## Band gap and effective hole mass across crystals that contain magnesium

This table covers 9 crystals that contain magnesium. Its columns give the band gap and effective hole mass, computed with LDA using CP2K 2026.2. The mean atomic mass is given by the composition. The calculations do not produce it. Measured band gaps are usually larger than those calculated with LDA.

| crystal | band gap (eV) | mean atomic mass (u) | hole mass (mₑ) |
|---|---|---|---|
| MgSnO2 (Cm) | 2.4 | 44 | 0.8 |
| Mg6TeSe5 (P31m) | 2.2 | 56 | 0.5 |
| Mg2ZnCdS4 (I-42m) | 2.1 | 44 | 0.4 |
| Mg5TeS4 (I4/m) | 1.8 | 38 | 0.8 |
| MgCdGe2P4 (I-4) | 1.4 | 51 | 0.2 |
| MgZnBrN (R3m) | 1.2 | 46 | 0.7 |
| Mg8S3O5 (C2) | 1.1 | 23 | 0.9 |
| MgZnCd2Te4 (Pm) | 1.0 | 103 | 0.2 |
| MgCdO2 (P4/nmm) | 0.6 | 42 | 0.7 |

The mean atomic mass and the effective hole mass tend to go opposite ways. A higher mean atomic mass usually comes with a smaller effective hole mass. There can be exceptions. Not every pair follows this. For MgSnO2, the mean atomic mass is 44 u, above the 42 u of MgCdO2. But the effective hole mass of MgSnO2 is 0.8 mₑ, which is larger than the 0.7 mₑ of MgCdO2.